# Computed lattice parameter a and minimum direct gap of selected crystals of space group I4/mcm that contain sulfur

The table lists the lattice parameter a and minimum direct gap of 7 crystals of space group I4/mcm that contain sulfur, calculated with PBEsol in VASP 6.6.1.

| crystal | a (Å) | minimum direct gap (eV) |
|---|---|---|
| CsInS2 | 8.25 | 2.1 |
| SrS2 | 6.03 | 1.8 |
| Ba3SnS5 | 8.36 | 1.6 |
| BaHfS3 | 6.86 | 1.2 |
| TlS | 7.71 | 0.7 |
| InTlS2 | 7.73 | 0.7 |
| GaTlS2 | 7.70 | 0.5 |

The lattice parameter a ranges from 6.03 Å for SrS2 to 8.36 Å for Ba3SnS5. No clear relation between the lattice parameter a and the minimum direct gap can be seen in this table.